**Values of band gap and volume per atom in crystals of space group P3m1**

Here are 14 crystals of space group P3m1 with their band gap and volume per atom. The values were calculated with PBEsol+D3(BJ), using SIESTA 5.4.2. The mean atomic mass is not a result of the calculations. It follows directly from the formula.

```
crystal     band gap (eV)  volume per atom (Å³)  mean atomic mass (u)
GeSiC2               2.18                 11.09                 31.18
MgZnO2               1.88                 11.68                 30.42
Al2PN                0.00                 14.77                 24.74
Al3P2N               0.00                 16.65                 26.15
Ga2AsP               0.98                 21.13                 61.34
CdZnS2               1.56                 21.67                 60.48
MgS                  3.43                 22.44                 28.18
Al4Se3S              1.02                 22.97                 47.11
Cd8SeS7              0.88                 24.79                 75.17
MgCdSe2              1.54                 26.38                 73.66
Al2GaSb2As           0.31                 26.46                 73.69
Cd3TeS2              0.00                 26.96                 88.16
Cd2AsBr              0.00                 29.24                 94.91
Zn3Hg3Te5S           0.00                 29.26                122.33
```

- The volume per atom and the mean atomic mass mostly move together in this table, with a larger volume per atom usually meaning a higher mean atomic mass.
- An example that does not fit is Al3P2N, whose volume per atom of 16.65 Å³ is larger than the 11.09 Å³ of GeSiC2, while its mean atomic mass, at 26.15 u, is lower than the 31.18 u of GeSiC2.
- A further case is MgS compared with Ga2AsP. Its volume per atom is larger, 22.44 Å³ rather than 21.13 Å³, while its mean atomic mass is lower, 28.18 u rather than 61.34 u.
- Zn3Hg3Te5S has the largest volume per atom in the table, at 29.26 Å³. The smallest volume per atom belongs to GeSiC2, at 11.09 Å³.
- Averaged over the 5 crystals that contain cadmium, the volume per atom is 25.81 Å³. For the remaining crystals the mean is 19.61 Å³.